Results for crystals of three elements: mean nearest-neighbour distance and density

We consider 8 crystals of three elements. Their mean nearest-neighbour distance and density were computed in GPAW at the revPBE level and are listed below. The column for mean atomic mass is taken from the formula alone, not from the calculations.

| crystal | structure | mean nearest-neighbour distance (Å) | mean atomic mass (u) | density (g/cm³) |
|---|---|---|---|---|
| HfTiN2 | P4/mmm | 2.218 | 63.6 | 9.6 |
| Nb3Al2Mo3 | R32 | 2.619 | 77.6 | 7.8 |
| GaInN2 | R-3m | 2.227 | 53.1 | 7.7 |
| SrSnO3 | cubic perovskite | 2.235 | 50.9 | 6.0 |
| TiGeO4 | P-4m2 | 1.864 | 30.7 | 4.8 |
| SiGe2Sn | P-4m2 | 2.533 | 73.0 | 4.6 |
| ScCuF4 | R-3m | 2.166 | 30.7 | 4.0 |
| AlGa3P4 | P-43m | 2.403 | 45.0 | 3.5 |

Crystals with a higher mean atomic mass tend to have a larger mean nearest-neighbour distance as well. The rule is not strict. Not every pair follows this. HfTiN2 has a mean atomic mass of 63.6 u, and AlGa3P4 one of 45.0 u. The mean nearest-neighbour distance of HfTiN2 is smaller, however, at 2.218 Å compared with 2.403 Å. Among these crystals, the mean nearest-neighbour distance of Nb3Al2Mo3 is largest, namely 2.619 Å. That of TiGeO4 is smallest, namely 1.864 Å.